**Crystals that contain copper compared by Young's modulus, maximum zone-centre phonon frequency without LO shift, elastic constant C12 and mean nearest-neighbour distance**

Each row of the table is one of 13 crystals that contain copper, and the columns give the Young's modulus, maximum zone-centre phonon frequency without LO shift, elastic constant C12 and mean nearest-neighbour distance. These values were obtained by calculation with MACE-MPA-0 in MACE.

| crystal | structure | Young's modulus (GPa) | max. phonon at Γ, no LO shift (cm⁻¹) | C12 (GPa) | mean nearest-neighbour distance (Å) |
|---|---|---|---|---|---|
| Cu2Ag3 | P4/nmm | 76.0 | 211.50 | 66.37 | 2.717 |
| Al4CuIr | I422 | 148.5 | 344.96 | 157.17 | 2.575 |
| Mn2Ni3Cu3 | P-4m2 | 184.3 | 251.49 | 126.33 | 2.570 |
| AlCoCuRu | F-43m | 182.6 | 296.27 | 156.34 | 2.543 |
| NiCu3Ru | I4mm | 164.1 | 240.68 | 113.38 | 2.534 |
| Al4NiCu | P4/mmm | 132.1 | 361.44 | 38.39 | 2.480 |
| AlNiCu | P3m1 | 129.3 | 309.65 | 89.94 | 2.470 |
| Cu2HgSiSe4 | I-42m | 54.8 | 365.13 | 52.41 | 2.410 |
| Al2Ni3Cu | P-6m2 | 166.2 | 367.54 | 147.34 | 2.396 |
| BaYCuRuO5 | P4mm | 119.7 | 535.96 | 146.28 | 2.123 |
| Mg2Cu3O5 | R3m | 62.5 | 510.21 | 108.86 | 1.971 |
| InCuO2 | P6_3/mmc | 87.6 | 637.87 | 64.35 | 1.947 |
| CuSeCN | R3m | 27.1 | 2205.44 | 32.63 | 1.522 |

The highest elastic constant C12 belongs to Al4CuIr (157.17 GPa), the lowest to CuSeCN (32.63 GPa). A crystal with a higher elastic constant C12 will, more often than not, also have a higher Young's modulus. The trend breaks for Mg2Cu3O5 and Al4NiCu: Mg2Cu3O5 has a higher elastic constant C12 (108.86 GPa, against 38.39 GPa for Al4NiCu), but the Young's modulus of Mg2Cu3O5 is lower, at 62.5 GPa against 132.1 GPa. If we take only the crystals that contain ruthenium, there are 3 of them, and their mean elastic constant C12 is 138.67 GPa. The remaining ones come to 88.38 GPa.